The table below gives the density and volume per atom of 7 crystals of three elements. All values were calculated with SevenNet-0 in SevenNet 0.13.0.

| crystal | density (g/cm³) | volume per atom (Å³) |
|---|---|---|
| CaMnSe2 (I4_1/amd) | 4.5 | 23.217 |
| Nd2SO2 (P-3m1) | 6.2 | 18.820 |
| YNbO4 (P-4m2) | 5.8 | 11.663 |
| Ta3VC4 (P2_1/m) | 12.4 | 10.736 |
| TaAlO4 (I4_1md) | 7.1 | 10.584 |
| Al5InN6 (P-3m1) | 5.1 | 9.040 |
| GaAlN2 (P4/mmm) | 5.7 | 9.011 |

For this set of crystals, the volume per atom and the density appear to vary independently of each other. We compute the density as the mean atomic mass divided by the volume per atom. The units are u for the mass and Å³ for the volume, and the factor 1.6605 turns the result into g/cm³. Although Ta3VC4 and TaAlO4 agree closely in volume per atom (10.736 Å³, 10.584 Å³), they differ clearly in density (12.4 g/cm³, 7.1 g/cm³).